For 10 films that contain tungsten, the density of states near the Fermi level and work function were calculated with r2SCAN, using VASP 6.6.1, and are given below. The geometries used here came from an earlier relaxation with PBE.

| crystal | crystal structure | film | DOS within 0.2 eV of the Fermi level (states/eV per atom) | work function (eV) |
|---|---|---|---|---|
| ZrWN2(11-20) | P-6m2 | 5.5 Å | 0.192 | 3.1 |
| TiWC2(10-10) | R-3m | 4.4 Å | 0.382 | 4.6 |
| WSiGe(010) | Cmcm | 4.0 Å | 0.385 | 4.5 |
| W2MoN3(10-10) | P-62m | 17.2 Å | 0.521 | 4.6 |
| W3Si4Ge2(100) | Fmm2 | 6.9 Å | 0.563 | 4.4 |
| IrWO4(100) | Cmmm | 9.9 Å | 0.604 | 5.7 |
| ZrHfW2Si4(010) | – | 10 Å, Hf at the surface | 0.621 | 3.7 |
| HfWO4(010) | – | 10 Å, O at the surface | 0.653 | 3.4 |
| PtW(110) | P4/mmm | 11.6 Å | 0.830 | 4.7 |
| W2Mo(100) | C2/m | 4.8 Å | 1.803 | 4.0 |

Within this table, no clear connection was found between the density of states near the Fermi level of a crystal and its work function.